The table below lists the lattice parameter a and elastic constant C13 of 14 crystals of space group P3m1 that contain sulfur. All values were calculated with PET-OMat-S in UPET 0.3.1.

```json
[
  {"crystal": "LaLuS3", "a (Å)": 4.466, "C13 (GPa)": 49.7},
  {"crystal": "ZnCuS2", "a (Å)": 3.729, "C13 (GPa)": 48.3},
  {"crystal": "MgCd2Se2S", "a (Å)": 3.950, "C13 (GPa)": 40.9},
  {"crystal": "MgZnCd2S4", "a (Å)": 4.069, "C13 (GPa)": 38.7},
  {"crystal": "Mg3Zn2CdS6", "a (Å)": 3.997, "C13 (GPa)": 37.3},
  {"crystal": "BeCdSeS", "a (Å)": 3.899, "C13 (GPa)": 37.2},
  {"crystal": "MgCd2HgS4", "a (Å)": 4.176, "C13 (GPa)": 36.5},
  {"crystal": "CaZn3SeS3", "a (Å)": 4.018, "C13 (GPa)": 34.9},
  {"crystal": "Cd2HgS3", "a (Å)": 4.213, "C13 (GPa)": 34.6},
  {"crystal": "MgCdSeS", "a (Å)": 4.235, "C13 (GPa)": 32.7},
  {"crystal": "HgPbSeS", "a (Å)": 4.449, "C13 (GPa)": 31.2},
  {"crystal": "Cd4Hg2Se5S", "a (Å)": 4.377, "C13 (GPa)": 29.9},
  {"crystal": "MgPbS2", "a (Å)": 4.137, "C13 (GPa)": 28.4},
  {"crystal": "Ga2CS", "a (Å)": 3.510, "C13 (GPa)": 24.3}
]
```

The lattice parameter a ranged from 3.510 Å for Ga2CS to 4.466 Å for LaLuS3. Across the table, the lattice parameter a did not follow the elastic constant C13 in any clear way. The mean lattice parameter a was 4.304 Å for the 4 crystals that contain mercury and 4.001 Å for the remaining ones.